Crystals of space group P3m1 that contain carbon: calculated density of states near the Fermi level and maximum atomic spin moment

The table lists the density of states near the Fermi level and maximum atomic spin moment of 6 crystals of space group P3m1 that contain carbon, as calculated with PBEsol in GPAW. All calculations were performed on structures previously relaxed with PBE. It should be kept in mind that the mean atomic mass is given by the formula alone.

| crystal | DOS within 0.2 eV of the Fermi level (states/eV per atom) | mean atomic mass (u) | max. spin moment of an atom (μB) |
|---|---|---|---|
| VSi4SnC4 | 0.3 | 33.00 | 1.6 |
| Ti2Mo2CN3 | 0.6 | 42.71 | 0.3 |
| TiSiSnC | 0.8 | 51.67 | 0.0 |
| VSiSnC | 0.5 | 52.44 | 2.2 |
| Ta2Cr3CN4 | 0.5 | 58.59 | 0.3 |
| VGaSnC | 0.6 | 62.85 | 0.0 |

Crystals with a larger maximum atomic spin moment tend to have a lower density of states near the Fermi level. One exception is given by VSiSnC, whose maximum atomic spin moment (2.2 μB) is larger than that of VSi4SnC4 (1.6 μB) while its density of states near the Fermi level (0.5 states/eV per atom) is higher than that of VSi4SnC4 (0.3 states/eV per atom).